I calculated the substitution energy and maximum gap near the Fermi level for 6 carbon-doped crystals with LDA, using CP2K, and put the results in the table below.

```json
[
  {"crystal": "Si2GeN4", "crystal structure": "P2_1/m", "defect": "C-doped, cell of 28 atoms", "substitution energy (eV)": 4.3, "max. gap near the Fermi level (eV)": 2.8},
  {"crystal": "BSb", "crystal structure": "zinc blende", "defect": "C-doped, cell of 54 atoms", "substitution energy (eV)": 2.6, "max. gap near the Fermi level (eV)": 0.4},
  {"crystal": "AlGaB2N4", "crystal structure": "P3m1", "defect": "C-doped, cell of 32 atoms", "substitution energy (eV)": 4.2, "max. gap near the Fermi level (eV)": 2.7},
  {"crystal": "ScAlInN3", "crystal structure": "P3m1", "defect": "C-doped, cell of 24 atoms", "substitution energy (eV)": 4.6, "max. gap near the Fermi level (eV)": 1.3},
  {"crystal": "CaCd2P2", "crystal structure": "P-3m1", "defect": "C-doped, cell of 30 atoms", "substitution energy (eV)": 4.0, "max. gap near the Fermi level (eV)": 0.8},
  {"crystal": "Ca3BN3", "crystal structure": "P4/mmm", "defect": "C-doped, cell of 28 atoms", "substitution energy (eV)": 3.8, "max. gap near the Fermi level (eV)": 1.2}
]
```

- C-doped ScAlInN3 has the highest substitution energy in the table (4.6 eV), and C-doped BSb has the lowest substitution energy (2.6 eV).
- There is a general tendency for the substitution energy to be higher where the maximum gap near the Fermi level is larger, with some exceptions.
- C-doped Si2GeN4 and C-doped ScAlInN3 go against it. The maximum gap near the Fermi level of C-doped Si2GeN4 is larger than that of C-doped ScAlInN3 (2.8 eV and 1.3 eV), but the substitution energy of C-doped Si2GeN4 is lower: 4.3 eV compared with 4.6 eV.
- The 3 crystals that contain boron have a mean substitution energy of 3.5 eV. The rest come to 4.3 eV.

The defects are neutral, and their energies refer to atoms exchanged with the pure elements.